### Crystals that contain germanium with their computed maximum zone-centre phonon frequency without LO shift, volume per atom and band gap

Here you will find 7 crystals that contain germanium with their maximum zone-centre phonon frequency without LO shift, volume per atom and band gap, each value calculated using r2SCAN as implemented in GPAW.

| crystal | structure | max. phonon at Γ, no LO shift (cm⁻¹) | volume per atom (Å³) | band gap (eV) |
|---|---|---|---|---|
| NbGe | zinc blende | 257.5 | 24.67 | 0.00 |
| Ge3As4 | I-43d | 267.3 | 23.19 | 0.00 |
| SiGe | Pmna | 495.5 | 21.47 | 0.66 |
| SiGe | zinc blende | 420.4 | 21.45 | 0.78 |
| Si5Ge | Pmma | 507.4 | 20.62 | 0.76 |
| CdGeCS | Pmm2 | 725.4 | 17.83 | 0.16 |
| GeC | P6_3mc | 798.3 | 11.95 | 2.46 |

By and large, the volume per atom and the band gap move in opposite directions here: where the volume per atom is larger, the band gap is usually smaller. Compare SiGe (zinc blende) with CdGeCS. The volume per atom is 21.45 Å³ for SiGe (zinc blende) and 17.83 Å³ for CdGeCS, so SiGe (zinc blende) has the larger volume per atom. Even so, its band gap is larger: 0.78 eV against 0.16 eV.